We calculated the mean nearest-neighbour distance and transverse speed of sound of 8 crystals that contain arsenic with MACE-MPA-0. The calculations used MACE. The table gives the results.

| crystal | mean nearest-neighbour distance (Å) | transverse speed of sound (km/s) |
|---|---|---|
| Ag6AsPO6 (R3) | 1.9732 | 1.536 |
| GaInBiAs (Cm) | 2.6376 | 1.582 |
| Al2In2SbAs2P (Pm) | 2.4999 | 2.400 |
| Mo2AsN (Pmm2) | 2.3337 | 2.433 |
| PtAs2 (Pa-3) | 2.4708 | 2.622 |
| GaAl3As4 (P-43m) | 2.4771 | 2.951 |
| Ga10SbAsP8 (Pm) | 2.3966 | 2.975 |
| Al8As7P (Cm) | 2.4509 | 3.227 |

The largest mean nearest-neighbour distance in the table belongs to GaInBiAs (2.6376 Å). The smallest mean nearest-neighbour distance belongs to Ag6AsPO6 (1.9732 Å). Transverse speed of sound and mean nearest-neighbour distance vary without a clear pattern across the table.